### Crystals that contain mercury compared by shear modulus, density and elastic constant C44

These 18 crystals that contain mercury are listed with their shear modulus, density and elastic constant C44, which we calculated with Stillinger-Weber in LAMMPS.

| crystal | shear modulus (GPa) | density (g/cm³) | C44 (GPa) |
|---|---|---|---|
| Cd5HgSe2S4 (P3m1) | 34.53 | 5.62 | 31.50 |
| Zn3Cd2HgS6 (P3m1) | 33.78 | 5.07 | 26.88 |
| Cd5Hg2TeS6 (R3m) | 31.68 | 5.84 | 28.73 |
| Cd3Hg3TeS5 (P3m1) | 27.63 | 6.45 | 25.02 |
| Cd4Hg2TeSe5 (P3m1) | 24.32 | 6.62 | 22.47 |
| Zn2HgTe2S (P3m1) | 22.57 | 6.40 | 20.52 |
| Zn3Hg5Se7S (R3m) | 22.55 | 7.23 | 18.39 |
| ZnHg3S4 (P6_3mc) | 21.85 | 6.96 | 18.85 |
| Zn3Cd2HgTe6 (P3m1) | 19.40 | 6.20 | 15.74 |
| Hg5TeSeS3 (R3m) | 18.97 | 7.98 | 18.13 |
| HgSe (wurtzite) | 18.83 | 8.25 | 17.02 |
| Zn4HgTe5 (R3m) | 18.72 | 6.22 | 16.23 |
| Cd4Hg4Te7Se (P3m1) | 17.90 | 6.99 | 16.17 |
| Hg3TeS2 (I-4m2) | 17.86 | 7.94 | 24.01 |
| CdHg5Te3S3 (P3m1) | 17.55 | 7.59 | 17.13 |
| CdHg6Te4Se3 (R3m) | 16.66 | 7.82 | 15.03 |
| ZnHg7Te5Se3 (R3m) | 16.32 | 7.89 | 14.36 |
| Hg6Te5S (P-4m2) | 15.36 | 8.08 | 18.73 |

Cd5HgSe2S4 has the highest shear modulus in the table, 34.53 GPa, while Hg6Te5S has the lowest, 15.36 GPa. On the whole, the crystals with a higher shear modulus are the ones with a lower density.

The trend fails for Zn3Hg5Se7S and Zn4HgTe5. Zn3Hg5Se7S leads in shear modulus, 22.55 GPa to 18.72 GPa, and yet its density of 7.23 g/cm³ is higher than the 6.22 g/cm³ of Zn4HgTe5. Split the table: the 13 crystals that contain tellurium average 20.38 GPa in shear modulus, the remaining ones 26.31 GPa.